# Calculated surface energy and mean nearest-neighbour distance for films with (100) faces

The table lists surface energy and mean nearest-neighbour distance for 11 films with (100) faces, calculated with rev-vdW-DF2 in CP2K 2026.2.

| crystal | crystal structure | film | surface energy (J/m²) | mean nearest-neighbour distance (Å) |
|---|---|---|---|---|
| ZrHfO4(100) | Cmmm | 10.4 Å | 1.44 | 2.0171 |
| YSc2In2N5(100) | C2/m | 9.5 Å | 2.26 | 2.2015 |
| AlGa2As2N(100) | I-4m2 | 5.7 Å | 0.83 | 2.2190 |
| PtIrSi2(100) | Pmn2_1 | 7.1 Å | 2.25 | 2.3653 |
| SrAlGaS4(100) | P4/nbm | 11.0 Å | 0.42 | 2.3929 |
| PdPtSi2(100) | Pmn2_1 | 7.1 Å | 1.69 | 2.4025 |
| WP2(100) | C2/m | 7.4 Å | 1.85 | 2.4383 |
| NbP2(100) | C2/m | 15.4 Å | 2.47 | 2.4422 |
| Nb2Mo3(100) | C2/m | 19.4 Å | 3.19 | 2.6841 |
| PdSn(100) | Pnma | 12.3 Å | 1.27 | 2.7295 |
| Hf2Ta3(100) | C2/m | 6.9 Å | 2.12 | 2.7664 |

In this set, mean nearest-neighbour distance shows no clear dependence on surface energy.